I ran PW91 calculations in FLEUR for 11 crystals that contain nickel, and the table collects the resulting net spin moments per atom. The atomic positions and cells had been relaxed with PBEsol before I ran these calculations. Unlike the other values, the mean atomic mass comes straight from the chemical formula.

| crystal | mean atomic mass (u) | net moment per atom (μB) |
|---|---|---|
| Mn3Ni2Pt3 (P4mm) | 108.43 | 1.455 |
| Fe3Ni4Pd3Pt2 (P2/m) | 92.64 | 1.151 |
| Fe2NiPt (Pmm2) | 91.37 | 1.589 |
| CoNi2Mo2 (I4mm) | 73.64 | 0.335 |
| Co2NiPd (Cmmm) | 70.74 | 1.131 |
| Ni3Pd (R-3m) | 70.62 | 0.571 |
| Fe2Co6Ni6PdPt (I-42m) | 69.93 | 1.201 |
| Ni2Cu (P-3m1) | 60.31 | 0.299 |
| Fe2Co5Ni (P4/mmm) | 58.13 | 1.670 |
| MnFe2CoNi4 (Pmmm) | 57.54 | 1.607 |
| NiF2 (rutile) | 32.23 | 0.000 |

Knowing the net spin moment per atom of a crystal in this table does not help much in guessing its mean atomic mass. Splitting the table in two, I get a mean net spin moment per atom of 1.444 μB for the 5 crystals that contain iron and of 0.632 μB for the rest. The largest net spin moment per atom in the table belongs to Fe2Co5Ni, at 1.670 μB, and the smallest to NiF2, at 0.000 μB.